### A comparison of density and lattice parameter a in crystals of space group P3m1 that contain germanium

This table reports calculated density and lattice parameter a for 7 crystals of space group P3m1 that contain germanium. All values come from PBE calculations performed in ABINIT.

| crystal | density (g/cm³) | a (Å) |
|---|---|---|
| Ti3Pt3SiGe2 | 9.44 | 4.21 |
| SiGe7 | 4.76 | 4.04 |
| SiGe3 | 4.46 | 4.01 |
| SiGe2 | 4.25 | 4.00 |
| Si2GeSn | 4.12 | 4.12 |
| SiGe | 3.80 | 3.96 |
| Si2Ge | 3.33 | 3.93 |

A positive relation between lattice parameter a and density is apparent. Crystals whose lattice parameter a is larger generally have a higher density, though not in every case. An exception is Si2GeSn. Its lattice parameter a (4.12 Å) is larger than that of SiGe3 (4.01 Å), yet its density, 4.12 g/cm³, is lower than the 4.46 g/cm³ of SiGe3.